## Point defects in crystals that contain niobium: distance to the site's neighbours and density of states near the Fermi level from calculations

For 16 point defects in crystals that contain niobium we calculated the distance to the site's neighbours and density of states near the Fermi level with PBEsol in VASP, and the table collects the results.

| crystal | crystal structure | defect | mean distance to neighbours (Å) | DOS within 0.4 eV of the Fermi level (states/eV per atom) |
|---|---|---|---|---|
| Nb4InC3 | P6_3/mmc | 16.7% Zn | 3.06 | 0.246 |
| Ta5NbC6 | P2/m | 8.33% P | 2.42 | 0.299 |
| Nb2MoSi6 | C222 | 25% Ta | 2.67 | 0.311 |
| Ta4NbC5 | R-3m | 20% B | 2.26 | 0.318 |
| Ti2Ta2NbC5 | R3m | 25% W | 2.18 | 0.323 |
| Nb4AsP3 | C2 | 16.7% O | 2.46 | 0.342 |
| Nb2AsC | P6_3/mmc | 12.5% N | 2.20 | 0.371 |
| NbVO4 | P-42_1m | 6.25% H | 2.10 | 0.389 |
| Nb4Al2CN | P-3m1 | Ta-doped, cell of 32 atoms | 2.15 | 0.397 |
| Ti2NbN3 | Pmmm | 8.33% C | 2.11 | 0.418 |
| TiNbAl6 | C2/m | 16.7% Zn | 2.79 | 0.431 |
| NbC | rock salt | 12.5% Cl | 2.46 | 0.438 |
| NbVCO | R3m | 14.3% P | 2.39 | 0.496 |
| NbS2 | – | V-doped, sheet, cell of 36 atoms | 2.38 | 0.507 |
| Nb2SnC | P6_3/mmc | P-doped, cell of 32 atoms | 2.36 | 0.509 |
| TiNbCN | P3m1 | 11.1% B | 2.24 | 0.671 |

In this table there is no clear connection between the distance to the site's neighbours and the density of states near the Fermi level. Ta5NbC6 with 8.33% P (2.42 Å) and NbVCO with 14.3% P (2.39 Å) are close in distance to the site's neighbours. In density of states near the Fermi level they are clearly apart, at 0.299 states/eV per atom and 0.496 states/eV per atom. Group the crystals into those that contain nitrogen, 3 of them, and the others. The mean distance to the site's neighbours is 2.17 Å for the first group and 2.44 Å for the second. The distance to the site's neighbours spans from 2.10 Å for NbVO4 with 6.25% H up to 3.06 Å for Nb4InC3 with 16.7% Zn.